**Volume per atom and density in a set of crystals that contain barium**

I used UPET with PET-OMat-S to calculate the volume per atom and density of 7 crystals that contain barium, and the table lists the results. The mean atomic mass is fixed by the formula of each crystal and is therefore not a calculated result.

```
crystal,structure,volume per atom (Å³),density (g/cm³),mean atomic mass (u)
BaMoP2O8,P-3m1,15.2,3.8,35.27
BaSrTi2O6,Fm-3m,12.7,5.4,41.67
BaSeO4,F-43m,19.2,4.0,46.72
Ba2MnTeO6,Fm-3m,14.5,6.3,55.32
BaZn2P2,I4/mmm,21.8,5.0,66.01
BaMnSb2,I4/mmm,30.5,5.9,108.95
BaCdSb2,I4/mmm,32.9,6.2,123.31
```

Among these crystals, the volume per atom reaches its maximum of 32.9 Å³ for BaCdSb2 and its minimum of 12.7 Å³ for BaSrTi2O6. Where one crystal has a higher mean atomic mass than another, its volume per atom is in most cases larger too. Compared with BaMoP2O8, BaSrTi2O6 has a higher mean atomic mass, 41.67 u against 35.27 u. Its volume per atom, however, is smaller: 12.7 Å³ for BaSrTi2O6 and 15.2 Å³ for BaMoP2O8.